I ran PET-OMAD-S calculations in UPET 0.3.1 for 14 crystals that contain sulfur. The table gives their volume per atom and density. The mean atomic mass was not calculated. It is read off from the formula of each crystal.

| crystal | mean atomic mass (u) | volume per atom (Å³) | density (g/cm³) |
|---|---|---|---|
| InBiS2 (P-6m2) | 97 | 27.575 | 5.8 |
| Zn2Cd2Te3S (Pm) | 96 | 28.625 | 5.6 |
| ScSbTe2S (Cm) | 91 | 27.679 | 5.4 |
| ScPb2BiS6 (Fm-3m) | 86 | 24.879 | 5.7 |
| ZnCd4Se3S2 (Cm) | 82 | 25.446 | 5.3 |
| MgHgSnSe2S2 (C2) | 81 | 26.641 | 5.0 |
| Zn5Te3S2 (R3m) | 77 | 24.375 | 5.3 |
| FeSbS (P2_1/c) | 70 | 15.967 | 7.3 |
| Cu4BiSb3S8 (Pm) | 68 | 20.285 | 5.6 |
| W2S3O3 (Cmmm) | 64 | 18.674 | 5.7 |
| Si2SnPbS6 (R3) | 57 | 26.353 | 3.6 |
| GaInCu2S4 (I-4) | 55 | 19.494 | 4.7 |
| Zn4SeS3 (Pm) | 55 | 19.980 | 4.5 |
| MgS2 (P6_3/mmc) | 29 | 20.164 | 2.4 |

Crystals with a higher mean atomic mass mostly have a larger volume per atom as well. It is a tendency, not a strict rule. FeSbS is one case that doesn't fit. Its mean atomic mass of 70 u is higher than the 29 u of MgS2. Its volume per atom of 15.967 Å³ is smaller than the 20.164 Å³ of MgS2. The volume per atom of Zn2Cd2Te3S is the largest here, 28.625 Å³. The volume per atom of FeSbS is the smallest, 15.967 Å³. Averaged over the 3 crystals that contain tellurium, the volume per atom is 26.893 Å³. For the rest it is 22.314 Å³.